### Table of elastic constant C44 and shear modulus for crystals that contain aluminium

For 12 crystals that contain aluminium I computed elastic constant C44 and shear modulus at the MACE-MPA-0 level in MACE. The table gives the values.

| crystal | structure | C44 (GPa) | shear modulus (GPa) |
|---|---|---|---|
| AlIn2As3 | P3m1 | 19.7 | 23 |
| Cr2AlGe | P6_3/mmc | 33.1 | 29 |
| AlGaBi2O6 | R3 | 41.2 | 49 |
| AlRu | P2_13 | 49.3 | 46 |
| TiAl3Co3W | R-3m | 55.4 | 68 |
| GaAlP2 | P-4m2 | 56.8 | 43 |
| Al3NiPt4 | P3m1 | 60.9 | 53 |
| AlCu2Mo | F-43m | 81.1 | 30 |
| Ti2AlCu | I4/mmm | 94.8 | 46 |
| Y2ScAlN4 | R3m | 110.1 | 105 |
| La3Al2CoO9 | P4/mmm | 111.5 | 100 |
| SrNbAl2O6 | P4/mmm | 133.7 | 124 |

I find the highest elastic constant C44 for SrNbAl2O6 (133.7 GPa) and the lowest for AlIn2As3 (19.7 GPa). On the whole, a higher shear modulus goes with a higher elastic constant C44 in this table. An exception is AlGaBi2O6: its shear modulus (49 GPa) is higher than that of AlCu2Mo (30 GPa), yet its elastic constant C44 (41.2 GPa) is lower than that of AlCu2Mo (81.1 GPa).